Here are 9 films with (100) faces, with their electron affinity, ionisation energy and minimum direct gap as calculated with PBEsol using VASP.

| crystal | crystal structure | film | electron affinity (eV) | ionisation energy (eV) | minimum direct gap (eV) |
|---|---|---|---|---|---|
| GeSnO4(100) | – | 10 Å, O at the surface | 7.115 | 7.764 | 0.6 |
| Al2In2S5O(100) | C2 | 13.6 Å | 4.739 | 5.680 | 0.9 |
| Sc2AlIn2N5(100) | – | 9 Å, Al at the surface | 4.422 | 4.637 | 0.2 |
| In4AsPN2(100) | – | 8 Å, As at the surface | 4.321 | 5.210 | 0.9 |
| TiWO5(100) | Pmn2_1 | 3.8 Å | 4.278 | 6.892 | 2.6 |
| Al2AsP(100) | Pmn2_1 | 3.9 Å | 3.814 | 5.859 | 2.1 |
| In5Sb2P3(100) | I-4m2 | 4.3 Å | 3.793 | 4.782 | 1.0 |
| LiInO2(100) | I4_1/amd | 6.5 Å | 3.646 | 5.502 | 2.1 |
| SiGe(100) | Pmma | 3.9 Å, H-capped | 2.888 | 4.989 | 2.1 |

Looking at minimum direct gap alone, TiWO5(100) leads with 2.6 eV, and Sc2AlIn2N5(100) trails with 0.2 eV. Where the minimum direct gap is larger, the electron affinity is mostly smaller. The tendency has exceptions, among them TiWO5(100) and In5Sb2P3(100). Although the minimum direct gap of TiWO5(100) is larger, at 2.6 eV against 1.0 eV, its electron affinity is larger: 4.278 eV against 3.793 eV. Split the table in two. The 5 crystals that contain indium average 1.0 eV in minimum direct gap, the remainder 1.9 eV.